Calculations with PET-OMAD-S, carried out in UPET 0.3.1, gave the Young's modulus and mean nearest-neighbour distance of 10 crystals that contain selenium shown in the table. These results do not indicate whether every crystal can be made. Some of the structures exist only as theoretical proposals.

```
crystal        structure  Young's modulus (GPa)  mean nearest-neighbour distance (Å)
Li6WSiSe8          P-42m                      8                               2.3952
Mg3Cd3Se5S          P3m1                     37                               2.5622
Cd6Se5S             P31m                     40                               2.5883
MgAu2SnSe4          C2/m                     41                               2.6293
Zn2Cd2HgSe3S2         Cm                     55                               2.4537
Pb4SeS3            Pm-3m                     64                               2.9787
Zn3TeSeS            Imm2                     69                               2.4308
SrCa3Se4           Pm-3m                     77                               2.9804
GaCuSeS               Cc                     80                               2.3001
Mg3PbSe4           Pm-3m                     82                               2.8362
```

The data gave no indication that the mean nearest-neighbour distance and the Young's modulus were related. The mean nearest-neighbour distance ranged from 2.3001 Å for GaCuSeS to 2.9804 Å for SrCa3Se4.